Calculation results for point defects in crystals that contain tungsten, density of states near the Fermi level, substitution energy, distance to the site's neighbours and change in volume per atom

Below are 11 point defects in crystals that contain tungsten. For each, the density of states near the Fermi level, substitution energy, distance to the site's neighbours and change in volume per atom were calculated. The calculations used r2SCAN+rVV10 in the unnamed code.

| crystal | crystal structure | defect | DOS within 0.4 eV of the Fermi level (states/eV per atom) | substitution energy (eV) | mean distance to neighbours (Å) | change in volume (%) |
|---|---|---|---|---|---|---|
| ReW3SeS7 | P3m1 | F-doped, cell of 36 atoms | 0.3 | −0.004 | 2.2808 | −1.260 |
| Ir3W | P6_3/mmc | Co-doped, cell of 24 atoms | 0.6 | 0.696 | 2.6921 | −1.010 |
| W2N3 | P6_3/mmc | As-doped, cell of 40 atoms | 0.3 | −0.191 | 2.2478 | 0.215 |
| Zr2TiWTe8 | P-1 | Sc-doped, cell of 36 atoms | 0.5 | −0.397 | 2.8629 | 0.261 |
| Nb2W | P-3m1 | Ta-doped, +1% biaxial strain in the (0001) plane, cell of 27 atoms | 0.9 | 0.050 | 2.8477 | 0.307 |
| Nb4WMo3 | P4/mmm | Ta-doped, cell of 32 atoms | 0.7 | 0.289 | 2.8121 | 0.418 |
| WN | WC type | Rh-doped, cell of 36 atoms | 0.4 | −0.251 | 2.3505 | 0.488 |
| WC | WC type | F-doped, cell of 36 atoms | 0.2 | 1.081 | 2.2818 | 0.775 |
| WSi2 | I4/mmm | Mn-doped, cell of 27 atoms | 0.2 | 1.314 | 2.6286 | 0.788 |
| Cr2WP3 | P-6m2 | Nb-doped, cell of 24 atoms | 0.5 | −0.815 | 2.4321 | 2.645 |
| TiW2CN2 | P-6m2 | Bi-doped, cell of 24 atoms | 0.3 | 8.222 | 2.3602 | 3.962 |

Crystals with a higher density of states near the Fermi level mostly have a larger distance to the site's neighbours as well. Rh-doped WN and Mn-doped WSi2 break the tendency. With 0.4 states/eV per atom, the density of states near the Fermi level of Rh-doped WN is higher than the 0.2 states/eV per atom of Mn-doped WSi2. Its distance to the site's neighbours, 2.3505 Å, is smaller than the 2.6286 Å of Mn-doped WSi2. The defects are neutral. Their energies are for atoms exchanged with the pure elements.